This table gives the maximum atomic spin moment and Fermi velocity of 14 crystals of three elements. The figures were calculated, using WC within FLEUR. The crystal structures had been relaxed beforehand with a different method, PBEsol.

```
crystal  structure  max. spin moment of an atom (μB)  mean Fermi velocity (×10⁵ m/s)
CoNiRu        P3m1                              1.33                           3.003
LiNiO2        R-3m                              0.77                           1.644
AlCoCu2       P4mm                              0.24                           3.672
Fe2CoPt       Pmmm                              2.64                           2.808
Fe2ReSi    Heusler                              1.20                           2.919
CoNi2Pd        R3m                              1.82                           2.869
LiNiO2        C2/m                              0.73                           1.451
Al2CoRh     P4/mmm                              0.25                           3.576
FeCoPt        P3m1                              2.70                           2.742
VFe2Si     Heusler                              0.44                           1.635
NiAgPt2       R-3m                              0.80                           3.345
VMn2Sn     Heusler                              0.74                           2.271
Mn2AlAu       Pmmm                              2.89                           3.094
HfCrC2      P4/mmm                              1.62                           3.160
```

The maximum atomic spin moment ranges from 0.24 μB for AlCoCu2 up to 2.89 μB for Mn2AlAu. In this table there is no clear relation between the Fermi velocity and the maximum atomic spin moment. The 3 crystals that contain platinum have a mean maximum atomic spin moment of 2.05 μB, the others a mean of 1.09 μB.